We look at 13 point defects in crystals that contain oxygen. The table gives their substitution energy and change in volume per atom. The values were calculated in VASP with optPBE-vdW.

| crystal | crystal structure | defect | substitution energy (eV) | change in volume (%) |
|---|---|---|---|---|
| InGaZnO4 | R3m | Cr-doped, cell of 28 atoms | -0.656 | -2.5 |
| La2BiO2 | I4/mmm | F-doped, cell of 25 atoms | -0.285 | -1.0 |
| CaWO4 | I4_1/a | V-doped, cell of 24 atoms | 1.712 | -1.0 |
| La2O3 | P-3m1 | V-doped, cell of 45 atoms | 4.055 | -0.7 |
| BaFeO3 | P6_3/mmc | Co-doped, cell of 30 atoms | 1.102 | 0.0 |
| ZnO | wurtzite | Rh-doped, cell of 36 atoms | 4.146 | 1.2 |
| MgO | rock salt | Ge-doped, cell of 54 atoms | 5.327 | 1.9 |
| SnO2 | P4_2/mnm | Y-doped, cell of 24 atoms | -2.967 | 3.4 |
| AlAgO2 | Pna2_1 | S-doped, cell of 32 atoms | 2.736 | 3.5 |
| ScVO4 | I4_1/a | In-doped, cell of 24 atoms | 7.101 | 5.6 |
| WO3 | P4/ncc | In-doped, cell of 32 atoms | 8.903 | 6.8 |
| Li3PO4 | Pmn2_1 | Br-doped, cell of 32 atoms | 6.269 | 8.2 |
| GeO2 | Pbcn | Se-doped, cell of 24 atoms | 6.395 | 9.2 |

The substitution energy ranges from -2.967 eV for Y-doped SnO2 to 8.903 eV for In-doped WO3. Crystals with a higher substitution energy mostly have a larger change in volume per atom as well. Not every pair follows the trend. Take V-doped CaWO4 and Y-doped SnO2, with a substitution energy of 1.712 eV and -2.967 eV. The change in volume per atom values are -1.0 % and 3.4 %. So the change in volume per atom of V-doped CaWO4 is smaller, against the trend. Compare Rh-doped ZnO and S-doped AlAgO2 as well. The substitution energy is 4.146 eV for Rh-doped ZnO and 2.736 eV for S-doped AlAgO2. The higher substitution energy thus belongs to Rh-doped ZnO. Even so, the change in volume per atom of Rh-doped ZnO (1.2 %) is smaller than that of S-doped AlAgO2 (3.5 %).